In the following table I have gathered the refractive index at 193 nm and extinction coefficient at 589 nm of 13 crystals of three elements, which were obtained from PBEsol calculations carried out in VASP 6.6.1. While the other values come from the calculations, the mean atomic mass is fixed by the formula of each crystal.

| crystal | structure | refractive index at 193 nm | mean atomic mass (u) | extinction coefficient at 589 nm |
|---|---|---|---|---|
| ScB3N4 | Amm2 | 2.50 | 16.68 | 0.12 |
| MgSiO3 | Cmcm | 2.10 | 20.08 | 0.00 |
| LiVO3 | R-3 | 2.71 | 21.18 | 0.00 |
| Mg5ZnO6 | P-6m2 | 1.97 | 23.57 | 0.00 |
| ZnSiO3 | R3c | 2.40 | 28.29 | 0.00 |
| SrGeO3 | cubic perovskite | 2.49 | 41.65 | 0.23 |
| SrMoO3 | I4/mcm | 1.98 | 46.31 | 1.43 |
| VIn3O6 | R3 | 1.90 | 49.14 | 0.21 |
| Si3Sn3P8 | Pm | 1.24 | 49.16 | 1.71 |
| TiSnBr6 | Fm-3m | 1.39 | 80.75 | 1.88 |
| W2Mo4Si3 | C2 | 1.20 | 92.86 | 3.14 |
| PdPb3O4 | I4/mmm | 1.44 | 99.00 | 1.73 |
| Ag3Au3Sn2 | Pmm2 | 1.22 | 143.99 | 4.62 |

At 2.71, the refractive index at 193 nm of LiVO3 is the highest in the table, whereas W2Mo4Si3 has the lowest refractive index at 193 nm, with 1.20. The mean atomic mass and the refractive index at 193 nm appear to be inversely linked, since a higher mean atomic mass generally comes with a lower refractive index at 193 nm in this set. SrGeO3 does not follow this trend, however: its mean atomic mass is higher than that of MgSiO3 (41.65 u against 20.08 u), yet its refractive index at 193 nm, 2.49, is higher than the 2.10 of MgSiO3. Among the 3 crystals that contain tin, the refractive index at 193 nm averages 1.28, whereas the other crystals average 2.07.